The table lists Debye temperature and Poisson's ratio for 11 crystals of space group P-43m. All values were calculated with SevenNet-l3i5 in SevenNet.

```
crystal    elastic Debye temperature (K)  Poisson's ratio
Pt4Si5Ge3                            159           0.4550
CaZn3O4                              345           0.3838
Al4P3N                               484           0.3462
Ga4P3N                               340           0.3356
AlIn3N4                              427           0.3167
In4P3N                               270           0.3036
TiAl3N4                              678           0.2984
Ga3InN4                              501           0.2928
B4PN3                               1308           0.2747
Si4GeC3                              641           0.2168
B4P3N                                968           0.1869
```

At the top of the Poisson's ratio range is Pt4Si5Ge3, with 0.4550. At the bottom is B4P3N, with 0.1869. The Debye temperature and the Poisson's ratio tend to move in opposite directions. Crystals with a higher Debye temperature mostly have a lower Poisson's ratio. Al4P3N goes against this trend. Its Debye temperature is higher than that of In4P3N, 484 K against 270 K. Yet its Poisson's ratio is higher, 0.3462 against 0.3036.